## Table of surface energy and mean nearest-neighbour distance: films with (010) faces

This table holds surface energy and mean nearest-neighbour distance of 13 films with (010) faces. Each value is a SevenNet-0+D3(BJ) result from SevenNet.

| crystal | crystal structure | film | surface energy (J/m²) | mean nearest-neighbour distance (Å) |
|---|---|---|---|---|
| LiInF4(010) | Pbcn | 11.7 Å | 0.651 | 1.9735 |
| GaIn2As3(010) | Cc | 12.6 Å | 0.657 | 2.5144 |
| V2O5(010) | Pmmn | 17.5 Å | 0.739 | 1.7198 |
| Na2CeYSe4(010) | C2/m | 4.2 Å | 0.771 | 2.7680 |
| AlGaInP3(010) | Cm | 7.9 Å | 0.928 | 2.3642 |
| YTaO4(010) | P2/c | 10.8 Å | 0.950 | 1.9696 |
| Si2CN4(010) | P2_1/m | 5.5 Å | 1.010 | 1.4898 |
| Mg3Zn2O5(010) | Immm | 8.6 Å | 1.184 | 2.1044 |
| HfSnO4(010) | P2_1/m | 7.0 Å | 1.393 | 1.9947 |
| ZrHfO4(010) | P2_1/c | 9.7 Å | 1.482 | 2.0156 |
| Sc4InN5(010) | Immm | 9.1 Å | 1.496 | 2.1998 |
| NbNO(010) | P2_1/c | 5.0 Å | 2.539 | 1.9094 |
| HfO2(010) | P2_1/c | 10.4 Å | 2.773 | 2.0306 |

2.773 J/m² for HfO2(010) is the highest surface energy listed. The lowest is 0.651 J/m², for LiInF4(010). No clear link between mean nearest-neighbour distance and surface energy appears here. The mean nearest-neighbour distance of ZrHfO4(010) (2.0156 Å) hardly differs from that of HfO2(010) (2.0306 Å). Their surface energy, at 1.482 J/m² and 2.773 J/m², differs a good deal.